## Band gap and lattice parameter a of crystals of space group Pca2_1

For 8 crystals of space group Pca2_1 the band gap and lattice parameter a were computed with r2SCAN, using VASP, and the results are listed below. The mean atomic mass is listed for reference. It is fixed by the formula rather than computed.

```
crystal  band gap (eV)  a (Å)  mean atomic mass (u)
BeSiN2            5.31  4.983                    16
HfO2              4.94  5.222                    70
WMoC              0.00  6.073                    97
PdSnS             0.27  6.183                    86
PdPtSe4           0.00  6.244                   103
HfS2              1.49  6.356                    81
HfSe2             1.13  6.662                   112
PdPtTe4           0.00  6.673                   135
```

On the whole, the lattice parameter a rises along with the mean atomic mass: where the mean atomic mass is higher, the lattice parameter a is usually larger too. The trend does not hold everywhere. WMoC has a higher mean atomic mass than HfS2 (97 u vs. 81 u), and still its lattice parameter a (6.073 Å) is smaller than that of HfS2 (6.356 Å). At the top end of the lattice parameter a column sits PdPtTe4 with 6.673 Å. At the bottom end sits BeSiN2 with 4.983 Å. The series HfO2 5.222 Å, HfS2 6.356 Å, HfSe2 6.662 Å changes one element down a group, and the lattice parameter a increases each time.